Below you will find 16 crystals that contain gallium, together with their minimum direct gap and formation energy. These numbers were calculated using CP2K and PBEsol. Unlike the other columns, the mean atomic mass is simply worked out from the formula of each crystal.

| crystal | structure | minimum direct gap (eV) | formation energy (eV/atom) | mean atomic mass (u) |
|---|---|---|---|---|
| Li12Ga4SO11 | Amm2 | 1.825 | −1.73 | 20.4 |
| Li2AlGaO4 | Pmn2_1 | 3.695 | −2.39 | 21.8 |
| Al2GaBN4 | I-42m | 3.003 | −1.12 | 23.8 |
| Sc4GaN5 | R-3m | 1.254 | −1.76 | 32.0 |
| ScGaO3 | R-3c | 3.797 | −2.60 | 32.5 |
| ScGaN2 | P-6m2 | 0.372 | −1.08 | 35.7 |
| ZnGa2SiN4 | I-42m | 2.389 | −0.77 | 36.1 |
| Al2GaInN4 | P-42m | 1.808 | −0.85 | 36.8 |
| YGaO3 | R-3c | 3.818 | −2.73 | 41.3 |
| AlGaIn2S5O | Cm | 0.673 | −0.88 | 50.3 |
| Al2Ga3As2P3 | R3m | 1.145 | −0.40 | 50.6 |
| HfZnGa2N4 | I-42m | 2.569 | −0.81 | 54.9 |
| LaLuGa2O6 | P4/mmm | 3.507 | −2.51 | 54.9 |
| AlGa2SbP2 | I-4m2 | 0.375 | −0.31 | 58.4 |
| Ga2AsP | R3m | 0.782 | −0.35 | 61.3 |
| Al3Ga2InAs6 | Cm | 0.687 | −0.33 | 65.4 |

As a rule, crystals with a larger minimum direct gap have a lower formation energy, though there are exceptions. Compared with ScGaN2, Al2Ga3As2P3 has the larger minimum direct gap (1.145 eV against 0.372 eV), yet its formation energy of −0.40 eV/atom is higher than the −1.08 eV/atom of ScGaN2. Splitting the table in two is useful here: the 3 crystals that contain phosphorus average 0.767 eV in minimum direct gap, and the others average 2.261 eV. The minimum direct gap ranges from 0.372 eV for ScGaN2 up to 3.818 eV for YGaO3.